### Results for crystals that contain tungsten: density and volume per atom

Below, the density and volume per atom are listed for 13 crystals that contain tungsten. These values were obtained from calculations with r2SCAN+rVV10 in VASP.

| crystal | density (g/cm³) | volume per atom (Å³) |
|---|---|---|
| WCl6 (Im-3m) | 2.77 | 33.955 |
| WSnTe4 (P3m1) | 7.62 | 29.544 |
| WMo3Te7S (Pm) | 7.66 | 25.221 |
| W2Te3Se (P3m1) | 9.39 | 24.454 |
| ZrWSe4 (P3m1) | 7.02 | 23.288 |
| ReWTeSe3 (P3m1) | 9.42 | 21.574 |
| NbWSe4 (Cm) | 7.69 | 21.318 |
| WSnS4 (P3m1) | 5.77 | 20.653 |
| W2TeS3 (Pmc2_1) | 8.15 | 20.093 |
| WSeS (P-6m2) | 8.45 | 19.310 |
| NbWMo2 (P4/mmm) | 12.04 | 16.163 |
| WMo (CsCl type) | 14.86 | 15.632 |
| AlW3 (Immm) | 15.48 | 15.511 |

A tendency can be seen for the density to be lower where the volume per atom is larger. Against this tendency, W2Te3Se has a larger volume per atom than WSnS4 (24.454 Å³ against 20.653 Å³) and still a higher density (9.39 g/cm³ against 5.77 g/cm³). The atoms of W2Te3Se are heavier on average than those of WSnS4 (138 u against 72 u). As density is the mean atomic mass over the volume per atom, this is why W2Te3Se is the denser crystal even though its atoms take up more room. A mean density of 11.52 g/cm³ is found for the 3 crystals that contain molybdenum, compared with 8.18 g/cm³ for the rest.